**Films that contain cadmium: minimum direct gap, surface energy and ionisation energy**

The data set covers 8 films that contain cadmium. For each crystal it gives minimum direct gap, surface energy and ionisation energy, calculated with PBEsol using VASP.

| crystal | crystal structure | film | minimum direct gap (eV) | surface energy (J/m²) | ionisation energy (eV) |
|---|---|---|---|---|---|
| Cd2SnO4(010) | Pbam | 10.0 Å | 0.685 | 0.928 | 5.99 |
| ZnCd2SeS2(010) | Imm2 | 12.2 Å | 1.428 | 0.433 | 5.72 |
| MgZn3CdSe5(100) | Imm2 | 4.1 Å | 2.181 | 0.340 | 5.75 |
| HfCdO3(11-20) | R3c | 11.0 Å | 2.279 | 1.276 | 6.39 |
| Cd5TeSeS3(11-20) | R3m | 6.4 Å | 1.575 | 0.357 | 5.64 |
| In2CdSe4(101) | I-42m | 10.4 Å | 1.031 | 0.484 | 5.71 |
| ZnCd4Te5(11-20) | R3m | 6.8 Å | 1.551 | 0.284 | 5.26 |
| SrCdF4(11-20) | R-3m | 5.9 Å | 4.107 | 0.547 | 6.49 |

The surface energy ranges from 0.284 J/m² for ZnCd4Te5(11-20) to 1.276 J/m² for HfCdO3(11-20). Where the ionisation energy is higher, the surface energy is usually higher too. MgZn3CdSe5(100) and In2CdSe4(101) are one exception to this. The ionisation energy of MgZn3CdSe5(100) is higher (5.75 eV against 5.71 eV). Its surface energy is lower (0.340 J/m² against 0.484 J/m²). The 3 crystals that contain zinc have a mean surface energy of 0.352 J/m². The others have a mean of 0.718 J/m².